## Crystals of space group P3m1 that contain sulfur: maximum atomic spin moment and density of states near the Fermi level

For this part of the report, 8 crystals of space group P3m1 that contain sulfur were calculated with PBE in CP2K 2026.2, and their maximum atomic spin moment and density of states near the Fermi level are given in the table. The crystal structures used here had been relaxed beforehand with rev-vdW-DF2. The mean atomic mass was not calculated in the runs. It was worked out from the chemical formula.

<table>
<tr><th>crystal</th><th>max. spin moment of an atom (μB)</th><th>DOS within 0.2 eV of the Fermi level (states/eV per atom)</th><th>mean atomic mass (u)</th></tr>
<tr><td>FeReSe2S2</td><td>0.0</td><td>1.22</td><td>77.4</td></tr>
<tr><td>Re2SeS3</td><td>0.3</td><td>0.77</td><td>91.3</td></tr>
<tr><td>ReMoSeS3</td><td>0.5</td><td>0.48</td><td>76.2</td></tr>
<tr><td>V2TeSeS2</td><td>1.1</td><td>0.36</td><td>62.1</td></tr>
<tr><td>VMoSe3S</td><td>1.1</td><td>0.16</td><td>69.3</td></tr>
<tr><td>Ti2VSe4S2</td><td>1.4</td><td>0.34</td><td>58.5</td></tr>
<tr><td>VSbS3</td><td>2.3</td><td>0.24</td><td>53.8</td></tr>
<tr><td>CrSbS3</td><td>3.4</td><td>0.43</td><td>54.0</td></tr>
</table>

CrSbS3 came out with the largest maximum atomic spin moment, 3.4 μB, and FeReSe2S2 with the smallest maximum atomic spin moment, 0.0 μB. I found that a higher mean atomic mass usually went together with a smaller maximum atomic spin moment.

An exception to this was Re2SeS3: its mean atomic mass (91.3 u) was higher than that of FeReSe2S2 (77.4 u), but its maximum atomic spin moment (0.3 μB) was larger than that of FeReSe2S2 (0.0 μB). For the 3 crystals that contain rhenium, the mean maximum atomic spin moment came to 0.3 μB, compared with 1.9 μB for all the others.